# Computed densities of states near the Fermi level for crystals that contain tin

Below are 6 crystals that contain tin. Their densities of states near the Fermi level were calculated with optB88-vdW. The program was VASP. The crystal structures were relaxed beforehand with rev-vdW-DF2. The mean atomic mass is not a result of the calculations. It follows from the formula.

| crystal | structure | DOS within 0.2 eV of the Fermi level (states/eV per atom) | mean atomic mass (u) |
|---|---|---|---|
| SiSnPbC | P3m1 | 0.46 | 92 |
| CdSnPCl | P3m1 | 0.18 | 74 |
| Cd3SnTe2Se2 | P4mm | 0.27 | 109 |
| PtSiSnC | P3m1 | 0.29 | 88 |
| TiSnTe4 | P-3m1 | 0.54 | 113 |
| SnGeSiC | P3m1 | 0.18 | 58 |

As a rule, a higher mean atomic mass goes with a higher density of states near the Fermi level in this table. Not every pair follows the trend. For Cd3SnTe2Se2, the mean atomic mass is 109 u and the density of states near the Fermi level is 0.27 states/eV per atom. For SiSnPbC, they are 92 u and 0.46 states/eV per atom. So Cd3SnTe2Se2 has the higher mean atomic mass but the lower density of states near the Fermi level.

Keep in mind that some of these crystals exist only on paper. The calculations do not show which of them can be made.